I ran PW91 calculations in VASP 6.6.1 for 7 crystals that contain oxygen, and the table gives their minimum direct gaps. I took the structures from an earlier relaxation with PBE. The mean atomic mass column is derived from the formulas, not from the calculations.

```
crystal           structure  mean atomic mass (u)  minimum direct gap (eV)
ZrSiO4             I4_1/amd                    31                     4.79
ZrO2               I4_1/amd                    41                     4.12
SrHfO3     cubic perovskite                    63                     4.04
Ba2LaTaO6               R-3                    69                     3.76
LiNbO3                  R3c                    30                     3.57
HfSiO4                 Cmmm                    45                     1.77
HgSO4                Pmn2_1                    49                     1.71
```

In this table, the minimum direct gap and the mean atomic mass show no clear relation. At the top of the minimum direct gap range is ZrSiO4 with 4.79 eV, and at the bottom is HgSO4 with 1.71 eV. For ZrO2 the mean atomic mass is 41 u and for SrHfO3 it is 63 u, a clear difference, even though their minimum direct gap values, 4.12 eV and 4.04 eV, are nearly the same.